# Crystals of space group P6_3/mmc: density, volume per atom, minimum optical phonon frequency and formation energy

For 11 crystals of space group P6_3/mmc I computed the density, volume per atom, minimum optical phonon frequency and formation energy using PBEsol as implemented in VASP. The values are collected below.

```
crystal  density (g/cm³)  volume per atom (Å³)  min. optical phonon at Γ (cm⁻¹)  formation energy (eV/atom)
Na2MgSn            2.888                 27.16                            48.01                       -0.22
MnPtGe            12.354                 14.46                            57.80                       -0.28
AlP                2.478                 19.42                          -245.50                       -0.32
CsHgSb             6.406                 39.34                            25.92                       -0.40
Zr2RuC             8.070                 15.20                            54.94                       -0.50
Li2AgP             4.200                 15.09                            33.31                       -0.51
V2InN              7.481                 12.80                            67.32                       -0.75
RbBr               2.756                 49.82                            31.77                       -1.81
CsMgCl3            3.176                 27.56                            33.40                       -2.03
RbScO2             4.138                 16.30                          -107.64                       -2.50
LaLuO3             7.590                 15.83                            57.81                       -3.55
```

The highest density here belongs to MnPtGe, at 12.354 g/cm³. At the other end is AlP, with 2.478 g/cm³. On the whole, the minimum optical phonon frequency is higher where the density is higher. CsHgSb does not fit this: its density is higher than that of Na2MgSn (6.406 g/cm³ against 2.888 g/cm³), yet its minimum optical phonon frequency is lower (25.92 cm⁻¹ against 48.01 cm⁻¹). Li2AgP and RbScO2 have nearly the same density (4.200 g/cm³ and 4.138 g/cm³), but clearly different values of minimum optical phonon frequency: 33.31 cm⁻¹ and -107.64 cm⁻¹. I list imaginary phonon frequencies as negative numbers in the table. Where one appears, the structure is not stable in the form given here.